I computed the density, density of states near the Fermi level, volume per atom and band gap for 7 crystals of space group R-3m with r2SCAN+D4, using VASP 6.6.1, and collect the results in the following table.

| crystal | density (g/cm³) | DOS within 0.2 eV of the Fermi level (states/eV per atom) | volume per atom (Å³) | band gap (eV) |
|---|---|---|---|---|
| BiTe | 8.55 | 0.7 | 32.70 | 0.0 |
| In2Te3 | 6.53 | 0.2 | 31.13 | 0.0 |
| Bi3Se4 | 7.63 | 0.4 | 29.31 | 0.0 |
| AlSb | 5.28 | 0.4 | 23.40 | 0.0 |
| InAgSe2 | 7.10 | 0.2 | 22.25 | 0.0 |
| MgAg | 6.01 | 0.3 | 18.27 | 0.0 |
| Al2AsP | 3.93 | 0.3 | 16.88 | 0.0 |

The volume per atom is largest for BiTe, with 32.70 Å³, and smallest for Al2AsP, with 16.88 Å³. In most cases, the crystal with the higher density also has the larger volume per atom. Not every pair follows this. For Bi3Se4 the density is 7.63 g/cm³ and for In2Te3 it is 6.53 g/cm³, so Bi3Se4 has the higher density, yet the volume per atom of Bi3Se4, 29.31 Å³, is smaller than that of In2Te3, 31.13 Å³. The density is the mean atomic mass divided by the volume per atom. With the mass in u and the volume in Å³, I multiply by 1.6605 to get g/cm³.